The table below lists the density of states near the Fermi level, shear modulus, elastic constant C11 and elastic constant C44 of 12 crystals of space group P4/mmm, all calculated with PBEsol in the unnamed plane-wave code.

```
crystal	DOS within 0.2 eV of the Fermi level (states/eV per atom)	shear modulus (GPa)	C11 (GPa)	C44 (GPa)
GaNi5P	0.186	99.60	318.21	111.17
Zn2CuPd	0.319	31.94	152.95	90.22
Al5Co4Ru	0.387	124.85	324.48	143.72
Ti3NbN4	0.406	185.22	536.91	146.97
ZnCdCu2O4	0.489	41.51	217.30	49.08
Al5PtW2	0.530	72.18	252.40	82.49
MnAl	0.538	89.62	309.63	135.35
Ta2Al5Ag	0.579	74.43	201.79	81.03
TiTaAl5Mo	0.618	62.39	183.87	92.39
Ca2Ni2O5	0.651	45.05	254.09	26.02
Ti5Al4Cu	0.848	68.91	198.26	114.51
Ta3Co2Cu	0.966	63.35	323.12	106.05
```

When we compare the elastic constant C44 with the shear modulus, we see that a higher elastic constant C44 usually comes with a higher shear modulus. TiTaAl5Mo and Ta2Al5Ag depart from this pattern. The elastic constant C44 is higher for TiTaAl5Mo (92.39 GPa) than for Ta2Al5Ag (81.03 GPa), yet the shear modulus of TiTaAl5Mo, at 62.39 GPa, is lower than the 74.43 GPa found for Ta2Al5Ag.

The same thing happens with Zn2CuPd and Ca2Ni2O5. Even though Zn2CuPd has the higher elastic constant C44, at 90.22 GPa versus 26.02 GPa, its shear modulus is lower: 31.94 GPa for Zn2CuPd and 45.05 GPa for Ca2Ni2O5. The 4 crystals that contain copper have a mean shear modulus of 51.43 GPa, compared with 94.17 GPa for the others.